For 9 crystals of three elements, elastic constant C11, lattice thermal conductivity at 300 K and Poisson's ratio were calculated with PBEsol in VASP and are tabulated below.

\begin{tabular}{lrrrr}
\hline
crystal & structure & C11 (GPa) & lattice thermal conductivity at 300 K (W/(m K)) & Poisson's ratio \\
\hline
GaInP2 & P3m1 & 127.1 & 41 & 0.27 \\
GaAlAs2 & I-42d & 108.6 & 33 & 0.26 \\
ScBO3 & R-3c & 339.2 & 15 & 0.30 \\
ScNiBi & half-Heusler & 188.2 & 11 & 0.25 \\
AlIn4Sb5 & R3m & 76.0 & 9 & 0.29 \\
ZnCd2Te3 & I-4m2 & 70.4 & 5 & 0.33 \\
ZnCd2Te3 & P3m1 & 68.0 & 5 & 0.33 \\
Cd3Te2Se & I-4m2 & 69.7 & 4 & 0.36 \\
Sr2AsBr & R-3m & 62.3 & 2 & 0.24 \\
\hline
\end{tabular}

Where the lattice thermal conductivity at 300 K is higher, the elastic constant C11 is usually higher too. One departure: GaInP2 exceeds ScBO3 in lattice thermal conductivity at 300 K (41 W/(m K) against 15 W/(m K)), while its elastic constant C11 of 127.1 GPa is lower than the 339.2 GPa of ScBO3. A further exception is GaAlAs2: its lattice thermal conductivity at 300 K is higher than that of ScNiBi (33 W/(m K) vs. 11 W/(m K)), yet its elastic constant C11 is lower (108.6 GPa vs. 188.2 GPa). The elastic constant C11 ranges from 62.3 GPa for Sr2AsBr to 339.2 GPa for ScBO3. The 3 crystals that contain cadmium have a mean elastic constant C11 of 69.4 GPa, against 150.2 GPa for the rest.